### Crystals that contain aluminium: calculated estimated Vickers hardness, volume per atom and density

The following table gives the estimated Vickers hardness, volume per atom and density of 10 crystals that contain aluminium, as calculated with r2SCAN+rVV10 in the unnamed plane-wave code.

| crystal | structure | estimated Vickers hardness (GPa) | volume per atom (Å³) | density (g/cm³) |
|---|---|---|---|---|
| GaAlSb2 | P-4m2 | 5.04 | 28.8 | 4.898 |
| AlGaSbAs | R3m | 5.90 | 25.6 | 4.764 |
| GaAlAs2 | P-4m2 | 6.94 | 22.6 | 4.524 |
| Al4As3P | Amm2 | 6.98 | 22.1 | 3.412 |
| Al3As2P | P3m1 | 7.05 | 21.9 | 3.302 |
| Al3As2P | Imm2 | 7.06 | 21.9 | 3.304 |
| GaAlP2 | P-4m2 | 8.16 | 20.3 | 3.247 |
| Al2Ga3InN6 | P31m | 16.17 | 11.6 | 5.530 |
| AlGa5N6 | P3m1 | 17.56 | 11.1 | 5.705 |
| GaAlN2 | P-4m2 | 18.24 | 10.8 | 4.777 |

Of the crystals in the table, GaAlN2 had the highest estimated Vickers hardness, at 18.24 GPa, and GaAlSb2 the lowest, at 5.04 GPa. A tendency was apparent for the volume per atom to be smaller in crystals whose estimated Vickers hardness was higher. A mean estimated Vickers hardness of 17.32 GPa was found for the 3 crystals that contain nitrogen, and one of 6.73 GPa for the rest.